Values of density, formation energy and volume per atom across crystals that contain tellurium

Calculations with optB88-vdW in SIESTA give the density, formation energy and volume per atom of 14 crystals that contain tellurium, collected in the table.

```
crystal                density (g/cm³)  formation energy (eV/atom)  volume per atom (Å³)
Hf2TeS3 (P3m1)                    6.51                      -1.607                24.672
ScRhTe (half-Heusler)             7.16                      -1.044                21.308
Sc4GeSnTe8 (C222)                 5.37                      -0.885                30.752
NbMoTeSe3 (P3m1)                  6.55                      -0.644                23.378
Pb4TeSeS2 (P2/m)                  7.59                      -0.644                30.086
Cd2Hg2TeS3 (P3m1)                 6.14                      -0.473                28.712
Bi4Te5Se (R-3m)                   7.34                      -0.286                35.134
PdBiTe (P2_13)                    9.23                      -0.268                26.560
Mn2TeSe (P-6m2)                   6.11                      -0.264                21.499
PdPtTe2 (R3m)                     9.55                      -0.188                24.187
GeTe (rock salt)                  5.83                      -0.116                28.494
HgTe (NiAs type)                  9.28                      -0.086                29.350
GeTe (NiAs type)                  5.73                      -0.061                29.033
Ge2Bi4Te5Se3 (R3m)                7.09                      -0.057                31.042
```

The highest density belongs to PdPtTe2 (9.55 g/cm³), the lowest to Sc4GeSnTe8 (5.37 g/cm³). The density and the formation energy show no clear relation in this table.